We calculate maximum atomic spin moment, formation energy and volume per atom for 12 crystals of space group Cmcm that contain arsenic with PBE, using VASP, and list them below. The calculations do not produce the mean atomic mass. The formula determines it.

<table>
<tr><th>crystal</th><th>max. spin moment of an atom (μB)</th><th>mean atomic mass (u)</th><th>formation energy (eV/atom)</th><th>volume per atom (Å³)</th></tr>
<tr><td>VAsO4</td><td>1.8</td><td>31.64</td><td>−1.61</td><td>12.07</td></tr>
<tr><td>Ca4Co5AsP4</td><td>0.0</td><td>46.70</td><td>−0.70</td><td>16.59</td></tr>
<tr><td>Cr3AsC</td><td>1.2</td><td>48.58</td><td>−0.09</td><td>11.34</td></tr>
<tr><td>VMn2BAs</td><td>2.2</td><td>49.31</td><td>−0.19</td><td>11.91</td></tr>
<tr><td>K2CoAs2</td><td>1.1</td><td>57.39</td><td>−0.31</td><td>27.42</td></tr>
<tr><td>Ca4Ni5As5</td><td>0.0</td><td>59.17</td><td>−0.74</td><td>18.32</td></tr>
<tr><td>SrNi5As3</td><td>0.0</td><td>67.32</td><td>−0.52</td><td>15.26</td></tr>
<tr><td>Rb2Mn5As4</td><td>3.8</td><td>67.76</td><td>−0.21</td><td>21.89</td></tr>
<tr><td>LaMn5As3</td><td>2.2</td><td>70.93</td><td>−0.41</td><td>15.82</td></tr>
<tr><td>Sr4Co5As5</td><td>1.3</td><td>72.84</td><td>−0.48</td><td>20.33</td></tr>
<tr><td>Ba4Mg3Fe2As6</td><td>2.7</td><td>78.90</td><td>−0.68</td><td>26.45</td></tr>
<tr><td>Ba4Cr2Cd3As6</td><td>3.8</td><td>96.00</td><td>−0.59</td><td>27.70</td></tr>
</table>

As a rule, where the volume per atom is larger, the mean atomic mass is higher too. Compare K2CoAs2 with LaMn5As3: the volume per atom of K2CoAs2 is larger at 27.42 Å³ (against 15.82 Å³), but its mean atomic mass of 57.39 u is lower than the 70.93 u of LaMn5As3. VAsO4 and Cr3AsC likewise go against the tendency. The volume per atom of VAsO4 is larger (12.07 Å³ against 11.34 Å³), while its mean atomic mass is lower (31.64 u against 48.58 u for Cr3AsC). The largest volume per atom belongs to Ba4Cr2Cd3As6 (27.70 Å³), the smallest to Cr3AsC (11.34 Å³). With almost equal volumes per atom (27.42 Å³ and 27.70 Å³), K2CoAs2 and Ba4Cr2Cd3As6 still differ clearly in mean atomic mass: 57.39 u against 96.00 u.